### Heat capacity at 300 K and Fermi velocity computed for crystals with the antifluorite structure

We calculated the heat capacity at 300 K and Fermi velocity of 6 crystals with the antifluorite structure with PBEsol, using VASP. The results are listed below.

```json
[
  {"crystal": "Al2Pd", "isobaric heat capacity at 300 K (J/(K·mol of atoms))": 23, "mean Fermi velocity (×10⁵ m/s)": 10.6},
  {"crystal": "In2Au", "isobaric heat capacity at 300 K (J/(K·mol of atoms))": 26, "mean Fermi velocity (×10⁵ m/s)": 11.4},
  {"crystal": "Al2Pt", "isobaric heat capacity at 300 K (J/(K·mol of atoms))": 23, "mean Fermi velocity (×10⁵ m/s)": 10.0},
  {"crystal": "In2Pd", "isobaric heat capacity at 300 K (J/(K·mol of atoms))": 25, "mean Fermi velocity (×10⁵ m/s)": 11.7},
  {"crystal": "Pd2Si", "isobaric heat capacity at 300 K (J/(K·mol of atoms))": 24, "mean Fermi velocity (×10⁵ m/s)": 5.6},
  {"crystal": "Ga2Pd", "isobaric heat capacity at 300 K (J/(K·mol of atoms))": 25, "mean Fermi velocity (×10⁵ m/s)": 10.9}
]
```

Crystals with a higher Fermi velocity mostly have a higher heat capacity at 300 K as well. Al2Pd and Pd2Si run counter to this tendency. The Fermi velocity of Al2Pd (10.6 ×10⁵ m/s) exceeds that of Pd2Si (5.6 ×10⁵ m/s), whereas the heat capacity at 300 K of Al2Pd (23 J/(K·mol of atoms)) is lower than that of Pd2Si (24 J/(K·mol of atoms)). Of all entries, In2Pd has the highest Fermi velocity (11.7 ×10⁵ m/s) and Pd2Si the lowest Fermi velocity (5.6 ×10⁵ m/s). The Fermi velocity increases at every step of the series Al2Pd 10.6 ×10⁵ m/s, Ga2Pd 10.9 ×10⁵ m/s, In2Pd 11.7 ×10⁵ m/s, where only one element changes down a group.